# A survey of crystals of two elements by calculated density, electronic permittivity and mean nearest-neighbour distance

For 7 crystals of two elements, the density, electronic permittivity and mean nearest-neighbour distance listed here were calculated with AM05, using VASP 6.6.1.

```
crystal    structure  density (g/cm³)  electronic relative permittivity  mean nearest-neighbour distance (Å)
CaF2        fluorite             3.21                             2.297                                2.358
CaCl2       fluorite             2.47                             3.156                                2.892
MgS      zinc blende             2.06                             4.040                                2.454
BeS      zinc blende             2.39                             5.348                                2.100
SiC      zinc blende             3.22                             7.048                                1.886
BAs      zinc blende             5.23                             9.798                                2.068
BSb      zinc blende             6.15                            11.198                                2.266
```

Broadly, the electronic permittivity and the density move in the same direction: the higher the one, the higher the other, with some exceptions. One exception is MgS: its electronic permittivity is higher than that of CaF2 (4.040 against 2.297), yet its density, 2.06 g/cm³, is lower than that of CaF2, 3.21 g/cm³. At the top of the range in electronic permittivity stands BSb with 11.198, while CaF2, with 2.297, sits at the bottom.